Calculations with PBEsol, run in VASP 6.6.1, supplied the distance to the site's neighbours and substitution energy of the 14 point defects in crystals that contain aluminium collected in the table below.

| crystal | crystal structure | defect | mean distance to neighbours (Å) | substitution energy (eV) |
|---|---|---|---|---|
| KAlSiO4 | P6_3 | In-doped, cell of 42 atoms | 2.013 | 7.9 |
| ScAlO3 | R32 | Zn-doped, cell of 40 atoms | 2.097 | 5.8 |
| YScAl2N4 | P2/m | Sn-doped, cell of 32 atoms | 2.239 | 5.2 |
| AlGaCu2O4 | P-3m1 | Sn-doped, cell of 32 atoms | 2.081 | 2.9 |
| AlGa2In3N6 | P3m1 | Cd-doped, cell of 36 atoms | 2.176 | 2.2 |
| AlMoSi | P3_212 | Sn-doped, cell of 27 atoms | 2.740 | 1.2 |
| Al4In2As5P | P3m1 | Be-doped, cell of 36 atoms | 2.579 | 1.1 |
| AlB3Sb2P2 | Cmm2 | Se-doped, cell of 32 atoms | 2.449 | 0.9 |
| AlCo | R-3m | Ga-doped, cell of 32 atoms | 2.626 | 0.4 |
| Al5GaSb6 | Pm | Mg-doped, cell of 24 atoms | 2.755 | 0.4 |
| TiAl3 | C2/m | Sc-doped, cell of 24 atoms | 2.887 | 0.3 |
| AlInBi2 | P-4m2 | Ga-doped, cell of 32 atoms | 2.760 | -0.1 |
| LiAl2AgPd4 | R-3m | Ni-doped, cell of 32 atoms | 2.771 | -0.1 |
| Al4NiRu | R-3m | Pd-doped, cell of 24 atoms | 2.557 | -1.1 |

At one end of the range stands In-doped KAlSiO4, whose substitution energy of 7.9 eV is the highest here. At the other end is Pd-doped Al4NiRu, with -1.1 eV. In most cases, the crystals with the higher substitution energy turn out to be the ones with the smaller distance to the site's neighbours. The trend does not always hold. Mg-doped Al5GaSb6 has a higher substitution energy than Pd-doped Al4NiRu (0.4 eV against -1.1 eV), yet its distance to the site's neighbours is larger: 2.755 Å compared with 2.557 Å. Averaged over the 3 crystals that contain oxygen, the substitution energy comes to 5.5 eV. The remaining crystals average 0.9 eV. The defects considered here are neutral, and their energies refer to atoms exchanged with the pure elements.